Calculated volume per atom and band gap of crystals that contain cadmium

All values of volume per atom and band gap in the table refer to 8 crystals that contain cadmium and were computed with GPAW 26.7.0 at the r2SCAN level.

\begin{tabular}{lrr}
\hline
crystal & volume per atom (Å³) & band gap (eV) \\
\hline
Li2InCd (F-43m) & 18.92 & 0.0 \\
RbScCdN2 (P-4m2) & 21.23 & 0.6 \\
CdAg2GeS4 (Pmn2\_1) & 23.03 & 1.0 \\
CdAu2SnS4 (I-42m) & 24.27 & 0.0 \\
CdCu2SnSe4 (I-42m) & 24.59 & 0.0 \\
GaCd2CuSe4 (I-42m) & 25.18 & 0.5 \\
CdSnTeSe (P4/mmm) & 27.42 & 0.0 \\
RbCdBr3 (P6\_3/mmc) & 33.84 & 3.4 \\
\hline
\end{tabular}

Averaged over the 3 crystals that contain tin, the band gap is 0.0 eV, compared with 1.1 eV for the others. In this set of crystals, knowing the band gap gives little indication of the volume per atom.